Calculated values of Debye temperature, volume per atom and formation energy for crystals that contain tellurium

The Debye temperature, volume per atom and formation energy of 11 crystals that contain tellurium were computed at the PBE level with VASP. The table below gives the results.

| crystal | elastic Debye temperature (K) | volume per atom (Å³) | formation energy (eV/atom) |
|---|---|---|---|
| Mg4TeSe2S (P3m1) | 244 | 27.6 | -1.1752 |
| MoTeO6 (P4mm) | 640 | 14.0 | -1.3196 |
| Cd2TeS (R3m) | 177 | 30.9 | -0.4975 |
| ZnHg2Te3 (C2) | 125 | 31.8 | -0.1761 |
| CaPbTe2 (P4/mmm) | 195 | 34.2 | -1.0268 |
| Zn5TeC2 (P-62m) | 299 | 17.1 | 0.3364 |
| B2TeS2 (I4_1md) | 484 | 17.1 | -0.1333 |
| Zn2TeSe (P-4m2) | 239 | 26.5 | -0.5642 |
| Mg2Cd2TeS3 (P3m1) | 231 | 26.8 | -0.9283 |
| Zn3Cd2TeSe4 (Imm2) | 215 | 27.1 | -0.6071 |
| Ba2Te3 (I4_1md) | 126 | 39.8 | -1.3595 |

Of all entries, MoTeO6 gave the highest Debye temperature (640 K) and ZnHg2Te3 the lowest (125 K). Where the Debye temperature was higher, the volume per atom was usually smaller. Mg4TeSe2S (Debye temperature 244 K, volume per atom 27.6 Å³) and Mg2Cd2TeS3 (Debye temperature 231 K, volume per atom 26.8 Å³) did not fit: the crystal with the higher Debye temperature had the larger volume per atom.

PBE tends to give slightly too large volumes. The resulting densities are correspondingly slightly too low.